Elastic constant C11 and elastic constant C13 of crystals that contain zinc

Each row of the table is one of 10 crystals that contain zinc. The columns hold elastic constant C11 and elastic constant C13. These were obtained from calculations with PET-OMAD-S in UPET 0.3.1.

```json
[
  {"crystal": "Li6ZnS4 (P6_3mc)", "C11 (GPa)": 57, "C13 (GPa)": 20},
  {"crystal": "Zn4CdTe5 (R3m)", "C11 (GPa)": 77, "C13 (GPa)": 28},
  {"crystal": "Na2Zn2SiSe (P4mm)", "C11 (GPa)": 83, "C13 (GPa)": 22},
  {"crystal": "ZnCd2HgS4 (P-4m2)", "C11 (GPa)": 96, "C13 (GPa)": 56},
  {"crystal": "Zn6TeSe5 (R3)", "C11 (GPa)": 96, "C13 (GPa)": 34},
  {"crystal": "ZnSnAsP (R3m)", "C11 (GPa)": 107, "C13 (GPa)": 34},
  {"crystal": "Zn2TeS (P-4m2)", "C11 (GPa)": 112, "C13 (GPa)": 45},
  {"crystal": "CaZnC2O6 (R-3)", "C11 (GPa)": 188, "C13 (GPa)": 66},
  {"crystal": "MgZn4GaOs2 (R-3m)", "C11 (GPa)": 232, "C13 (GPa)": 80},
  {"crystal": "MgZn2N2 (P-3m1)", "C11 (GPa)": 254, "C13 (GPa)": 88}
]
```

In this table, a higher elastic constant C13 tends to go with a higher elastic constant C11. The tendency has exceptions. Compare ZnCd2HgS4 with ZnSnAsP. The elastic constant C13 is 56 GPa for ZnCd2HgS4 and 34 GPa for ZnSnAsP, so it is higher for ZnCd2HgS4. The elastic constant C11 is 96 GPa for ZnCd2HgS4 and 107 GPa for ZnSnAsP, which is lower for ZnCd2HgS4. Of all crystals in the table, MgZn2N2 has the highest elastic constant C11, with 254 GPa. Li6ZnS4 has the lowest, with 57 GPa.